Computed Young's modulus, Poisson's ratio and maximum atomic spin moment for crystals that contain tin

Let me start with what is in the table: 6 crystals that contain tin and their Young's modulus, Poisson's ratio and maximum atomic spin moment, each value from an unnamed-code calculation with r2SCAN. So keep in mind that some of these crystals exist only on paper. Calculations of this kind cannot say whether all of them can be made.

```
crystal     structure  Young's modulus (GPa)  Poisson's ratio  max. spin moment of an atom (μB)
CaCoNiSn2       I-4m2                     67           0.3502                               1.4
MnNiSn       P6_3/mmc                     98           0.3490                               3.9
MnRu5Sn6         C2/m                    171           0.2967                               3.8
TiMnCo4Sn2     P4/mmm                    233           0.2743                               3.6
TiMnCo4Sn2     P4/nmm                    234           0.2726                               3.6
FeRu2Sn       Heusler                    262           0.2995                               3.4
```

Of all the crystals here, FeRu2Sn gives the highest Young's modulus, 262 GPa, and CaCoNiSn2 the lowest Young's modulus, 67 GPa. On the whole, Poisson's ratio and Young's modulus pull in opposite directions, in the sense that crystals whose Poisson's ratio is higher mostly have a lower Young's modulus. Not every pair fits. With 0.2995, FeRu2Sn has a higher Poisson's ratio than TiMnCo4Sn2 (P4/mmm) (0.2743), and still its Young's modulus of 262 GPa is higher than that of TiMnCo4Sn2 (P4/mmm), 233 GPa. Similar Poisson's ratio doesn't mean similar Young's modulus, as MnRu5Sn6 (0.2967) and FeRu2Sn (0.2995) show with a Young's modulus of 171 GPa and 262 GPa respectively.